## Table of band gap and volume per atom: crystals of space group I4_122

Calculated values of band gap and volume per atom follow for 6 crystals of space group I4_122. Method: PBEsol. Program: unnamed code.

\begin{tabular}{lrr}
\hline
crystal & band gap (eV) & volume per atom (Å³) \\
\hline
NiCuO2 & 0.00 & 10.1 \\
MnCuO2 & 0.00 & 10.9 \\
Ta8Ni3Pt & 0.00 & 15.8 \\
ZnAs2 & 0.31 & 20.8 \\
CdP2 & 0.70 & 21.6 \\
CdAs2 & 0.27 & 24.6 \\
\hline
\end{tabular}

On the whole, the volume per atom is larger where the band gap is larger. ZnAs2 and CdAs2 are an exception. The band gap of ZnAs2, 0.31 eV, exceeds that of CdAs2, 0.27 eV, yet the volume per atom of ZnAs2 is smaller: 20.8 Å³ against 24.6 Å³.